## Point defects in crystals that contain niobium: density of states near the Fermi level and change in volume per atom

Below are the density of states near the Fermi level and change in volume per atom of 15 point defects in crystals that contain niobium. None of these values is measured: each was calculated with PBE, using VASP.

```
crystal	crystal structure	defect	DOS within 0.4 eV of the Fermi level (states/eV per atom)	change in volume (%)
Nb	bcc	Hf-doped, cell of 32 atoms	1.395	0.6
Nb6AlIn	Pm-3	4.17% Ta	1.255	0.0
Nb3Ga	Pm-3n	Hf-doped, cell of 32 atoms	1.240	0.7
NbCo3	P4/mmm	8.33% Pt, −2% biaxial strain in the (001) plane	0.854	2.4
Nb2AlC	R-3m	25% Ga	0.527	-0.3
Nb2CN	Imm2	12.5% S	0.480	2.6
NbW4	R-3m	14.3% Ta	0.424	0.1
TiNb2CN2	I4mm	10% O	0.424	0.5
NbSiC2	P6_3mc	Ga-doped, cell of 32 atoms	0.375	1.2
TaNbCN	P3m1	25% O, −0.5% biaxial strain in the (0001) plane	0.367	0.8
HfTa2Nb4N7	C2/m	Bi-doped, cell of 42 atoms	0.345	2.8
Ti3Nb3Al2C4	P-3m1	16.7% Zn	0.345	0.1
Ti2Ta2NbC5	R3m	25% Hf	0.284	1.1
NbWCN	P3m1	11.1% Ta	0.266	0.0
NbN	WC type	12.5% Ta	0.118	0.0
```

The change in volume per atom and the density of states near the Fermi level do not appear to be related in any clear way for these crystals. The highest density of states near the Fermi level here is that of Hf-doped Nb, 1.395 states/eV per atom, and the lowest is found for NbN with 12.5% Ta, 0.118 states/eV per atom. Of the crystals in the table, 8 contain carbon. Their mean density of states near the Fermi level is 0.384 states/eV per atom, whereas that of the rest is 0.804 states/eV per atom.